Survey of crystals of space group R3m with respect to volumes per atom

For 7 crystals of space group R3m, the volumes per atom were calculated with PBE using Quantum ESPRESSO 7.5. The results are collected in the following table. The mean atomic mass listed in the table is not a result of the calculations but follows directly from the chemical formula.

| crystal | volume per atom (Å³) | mean atomic mass (u) |
|---|---|---|
| CoNi2Pd | 12.21 | 70.68 |
| MgZn2Cd2O5 | 13.98 | 45.99 |
| Al2CS | 15.72 | 24.51 |
| Ga3B2SbAs4 | 20.79 | 65.22 |
| AlGa2InSbAs3 | 26.65 | 78.47 |
| GaIn7Sb7As | 34.91 | 112.54 |
| In5Sb4As | 35.12 | 113.61 |

The volume per atom ranges from 12.21 Å³ for CoNi2Pd to 35.12 Å³ for In5Sb4As. There is a general tendency for the mean atomic mass to be higher in crystals with a larger volume per atom. One departure from the trend concerns Al2CS and CoNi2Pd. With a volume per atom of 15.72 Å³, Al2CS lies above CoNi2Pd at 12.21 Å³, but its mean atomic mass, 24.51 u, is lower than that of CoNi2Pd, 70.68 u.

It is known that PBE generally overestimates volumes by a small amount, which leads to slightly underestimated densities.